Table of densities of states near the Fermi level: crystals of space group Pm

The table collects calculated densities of states near the Fermi level for 8 crystals of space group Pm. The method was TPSS, and the program VASP. The calculations use structures that had previously been relaxed with PBE. The mean atomic mass needs no calculation of this kind, since it follows from the formula alone.

| crystal | DOS within 0.2 eV of the Fermi level (states/eV per atom) | mean atomic mass (u) |
|---|---|---|
| In3CuAg2Sn2 | 0.374 | 107.6 |
| TiIr3Si3Ge | 0.477 | 97.7 |
| CoNi3Si4 | 0.288 | 43.4 |
| TiPt3Si3Ge | 0.551 | 98.7 |
| Ni3RuSi2Ge2 | 0.245 | 59.8 |
| TiNi3Si3Ge | 0.573 | 47.6 |
| ZrHfCoP | 0.773 | 89.9 |
| TiPd3Si3Ge | 0.510 | 65.5 |

- Knowing the density of states near the Fermi level of a crystal in this table tells us little about its mean atomic mass.
- The density of states near the Fermi level ranges from 0.245 states/eV per atom for Ni3RuSi2Ge2 to 0.773 states/eV per atom for ZrHfCoP.
- The series TiNi3Si3Ge 0.573 states/eV per atom, TiPd3Si3Ge 0.510 states/eV per atom, TiPt3Si3Ge 0.551 states/eV per atom differs in a single element, taken from further down the same group each time, yet the density of states near the Fermi level does not follow a steady trend along it.

These calculations cannot tell us whether every crystal listed can be made in practice, and several exist only on paper.